# Formation energy, lattice parameter a and lattice parameter b computed for crystals of space group Cmcm

Calculations with MS-B86bl in VASP were carried out for 6 crystals of space group Cmcm, and the resulting formation energy, lattice parameter a and lattice parameter b are tabulated below.

```
crystal  formation energy (eV/atom)   a (Å)   b (Å)
TaGe                          −0.10  3.2658   9.397
HfGe                          −0.69  3.7293   9.992
NiB                           −0.25  2.9101   7.351
YGe                           −0.95  4.2966  10.751
NiC                            0.60  3.7575   6.953
TiGe                          −0.65  3.5909   9.610
```

The highest formation energy in the table is found for NiC (0.60 eV/atom), the lowest for YGe (−0.95 eV/atom). The lattice parameter b mostly decreases as the formation energy increases. TaGe does not follow this tendency. Compared with NiB, it has the higher formation energy (−0.10 eV/atom against −0.25 eV/atom), but the larger lattice parameter b (9.397 Å against 7.351 Å).